# Crystals that contain selenium and their density, effective electron mass, volume per atom and band gap

We calculated the density, effective electron mass, volume per atom and band gap of 12 crystals that contain selenium at the SCAN level with GPAW. The values are listed in the table below.

```
crystal,density (g/cm³),electron mass (mₑ),volume per atom (Å³),band gap (eV)
Mg3TeSe2 (I-4m2),3.48,0.224,28.5,2.638
MgSe (rock salt),4.20,0.299,20.4,2.474
CsNaSe (half-Heusler),3.23,0.316,40.3,1.928
CuBSe2 (I-42d),5.76,0.420,16.7,1.705
Zn4TeSeS2 (P-42m),4.98,0.164,22.2,1.597
Zn2Cd2SeS3 (P3m1),4.80,0.154,23.0,1.580
Zn3TeSe2 (I-4m2),5.50,0.115,24.2,1.510
AlCuSe2 (I-42d),4.79,0.147,21.5,1.463
Zn4Te2SeS (P-42m),5.36,0.136,24.3,1.387
Cd4SeS3 (P-43m),5.00,0.129,25.9,1.292
CdSe (zinc blende),5.58,0.086,28.5,0.950
Cd3TeSe2 (I-4m2),5.67,0.079,30.4,0.822
```

The band gap and the effective electron mass are positively correlated in this set, in that a larger band gap usually goes together with a larger effective electron mass. A comparison of Mg3TeSe2 and CuBSe2 runs against this tendency. Mg3TeSe2 has the larger band gap of the two (2.638 eV against 1.705 eV), while its effective electron mass (0.224 mₑ) is smaller than that of CuBSe2 (0.420 mₑ). The effective electron mass ranges from 0.079 mₑ for Cd3TeSe2 to 0.420 mₑ for CuBSe2.

These results do not establish that every crystal considered can be produced, and a number of them remain purely hypothetical.